# Band gaps across crystals that contain lanthanum

This page collects the calculated band gaps of 8 crystals that contain lanthanum, obtained with r2SCAN in Quantum ESPRESSO. Relaxation of the structures was done earlier with PBEsol, not with the method used here. Mean atomic mass is fixed by the formula and is not a result of the calculations.

| crystal | structure | band gap (eV) | mean atomic mass (u) |
|---|---|---|---|
| Na2La2Ti3O10 | I4/mmm | 2.65 | 36.9 |
| LaYScAlO6 | R3 | 4.95 | 39.6 |
| LaTa2AgO7 | P4/mmm | 2.11 | 65.5 |
| La2Hf2O7 | Cmc2_1 | 4.42 | 67.9 |
| SrLa2P2Cl2 | Cc | 1.32 | 71.2 |
| RbLaS2 | R-3m | 2.89 | 72.1 |
| LaAg3Si2 | P6/mmm | 0.00 | 86.4 |
| La3Ag | P6_3/mmc | 0.00 | 131.2 |

Crystals that contain silver (3 in the table) average 0.70 eV in band gap, the rest 3.25 eV. Where the mean atomic mass is higher, the band gap is usually smaller. La2Hf2O7 goes against this: its mean atomic mass is higher than that of Na2La2Ti3O10 (67.9 u against 36.9 u), yet its band gap is larger (4.42 eV against 2.65 eV).